Table of net spin moment per atom, mean nearest-neighbour distance, density and band gap for crystals that contain cadmium

This table gives calculated net spin moment per atom, mean nearest-neighbour distance, density and band gap for 7 crystals that contain cadmium. The calculations used PBE and were run in the unnamed code. From calculations alone, it cannot be told whether all of these crystals can be made, and a number of them exist only on paper.

| crystal | net moment per atom (μB) | mean nearest-neighbour distance (Å) | density (g/cm³) | band gap (eV) |
|---|---|---|---|---|
| MnCdTe2 (Pmmm) | 0.000 | 2.98 | 6.59 | 0.00 |
| MnCdTe2 (I-42d) | 1.250 | 2.77 | 5.17 | 0.38 |
| MnCdSe2 (I4_1/amd) | 0.000 | 2.75 | 6.21 | 0.00 |
| CrAlCdS4 (Imma) | 0.429 | 2.44 | 3.85 | 1.07 |
| SrVCdO4 (I4mm) | 0.124 | 2.05 | 5.87 | 0.00 |
| CdCo3O4 (P3m1) | 1.124 | 1.98 | 5.68 | 0.00 |
| ZnCdCu2F8 (Cmme) | 0.167 | 1.98 | 5.24 | 0.96 |

At 6.59 g/cm³, MnCdTe2 (Pmmm) has the highest density in the table, and CrAlCdS4, at 3.85 g/cm³, has the lowest. Across the table, the band gap is usually smaller where the density is higher. Compared with MnCdTe2 (I-42d), ZnCdCu2F8 has a higher density (5.24 g/cm³ versus 5.17 g/cm³) but a larger band gap (0.96 eV versus 0.38 eV), contrary to the general pattern. With almost equal density values of 5.17 g/cm³ and 5.24 g/cm³, MnCdTe2 (I-42d) and ZnCdCu2F8 nevertheless show distinctly different band gap values, 0.38 eV and 0.96 eV. A mean density of 5.99 g/cm³ is found for the 3 crystals that contain manganese, against 5.16 g/cm³ for all others in the table.